The table below lists the density, formation energy and volume per atom of 9 crystals that contain antimony, calculated with PET-OMAD-S in UPET.

| crystal | structure | density (g/cm³) | formation energy (eV/atom) | volume per atom (Å³) |
|---|---|---|---|---|
| Mg3SbAs | C2/m | 3.8 | -0.4777 | 23.43 |
| Al4SbAs3 | P3m1 | 3.9 | -0.3250 | 24.35 |
| GaInSbP | Cm | 5.2 | -0.1202 | 26.77 |
| B3SbN2 | I-4m2 | 5.3 | -0.0467 | 9.58 |
| GaSb | R-3m | 5.5 | -0.0529 | 28.77 |
| VSbTe4 | Pmn2_1 | 7.0 | -0.0545 | 26.89 |
| CaOs4Sb12 | Im-3 | 9.3 | -0.1138 | 23.79 |
| Cd4AgAu3Sb4 | P-43m | 9.6 | -0.0761 | 23.46 |
| ZrHfRu2Sb2 | R3m | 9.7 | -0.5585 | 20.36 |

In this table, the density shows no clear dependence on the volume per atom. Density equals the mean atomic mass divided by the volume per atom. When these quantities are given in u and Å³, the quotient is multiplied by 1.6605 to obtain g/cm³. With a volume per atom of 23.43 Å³, Mg3SbAs is close to CaOs4Sb12 (23.79 Å³). Their densities, however, are clearly different: 3.8 g/cm³ for Mg3SbAs and 9.3 g/cm³ for CaOs4Sb12.